The rows hold 9 crystals of four elements. Their formation energy and mean nearest-neighbour distance are calculated values, obtained with MACE-MPA-0 in MACE. The mean atomic masses need no calculation. The formulas fix them.

```
crystal,structure,formation energy (eV/atom),mean atomic mass (u),mean nearest-neighbour distance (Å)
In2CuSnO6,P-6m2,-1.3795,50.79,2.03
SrHfCuO4,I4mm,-2.5194,56.24,2.07
Ca2NbPbO6,P4/mmm,-2.2333,47.63,2.21
KLaPdO3,C2/m,-2.1162,55.40,2.22
Al3Sb3As4N2,P3m1,-0.0185,64.49,2.35
TiAl2Co2W,P-4m2,-0.2472,67.26,2.48
Lu6ZnInC2,P4/mmm,-0.4718,125.40,2.57
ZrHfNb2Se8,P2/m,-0.7268,90.61,2.75
Cu2Ag3PdSn2,R3m,-0.0013,99.32,2.80
```

Sort the rows by formation energy, and the mean nearest-neighbour distance mostly rises along with it. Al3Sb3As4N2 breaks the tendency. With -0.0185 eV/atom, its formation energy is higher than the -0.7268 eV/atom of ZrHfNb2Se8. Its mean nearest-neighbour distance of 2.35 Å is smaller than the 2.75 Å of ZrHfNb2Se8. Cu2Ag3PdSn2 has the highest formation energy in the table, -0.0013 eV/atom. SrHfCuO4 has the lowest formation energy, -2.5194 eV/atom.